Each row of the table is one of 13 crystals of space group Immm, and the columns give the density and volume per atom. All values come from calculations with SevenNet-l3i5, run in SevenNet 0.13.0.

| crystal | density (g/cm³) | volume per atom (Å³) |
|---|---|---|
| HfTa2C3 | 13.73 | 11.621 |
| Cu4Pt | 11.84 | 12.603 |
| ZrTa2C3 | 11.48 | 11.796 |
| HfTa3O8 | 9.61 | 12.235 |
| Hf2GeO6 | 9.28 | 10.454 |
| HfNbB4 | 9.03 | 9.647 |
| Hf3TiO8 | 8.06 | 12.211 |
| WMo3Si8 | 7.07 | 13.631 |
| In3As2N | 6.92 | 20.331 |
| HfNb3O8 | 6.52 | 12.425 |
| HfV3O8 | 5.81 | 10.941 |
| Zr2TiO6 | 5.62 | 10.709 |
| NaO | 2.34 | 13.812 |

The density does not follow the volume per atom in any clear way here. To obtain the density, divide the mean atomic mass, in u, by the volume per atom, in Å³. The factor 1.6605 then turns the result into g/cm³. WMo3Si8 and NaO have nearly the same volume per atom (13.631 Å³ and 13.812 Å³), but clearly different values of the density: 7.07 g/cm³ and 2.34 g/cm³. The mean volume per atom is 11.362 Å³ for the 7 crystals that contain hafnium and 13.814 Å³ for all the others.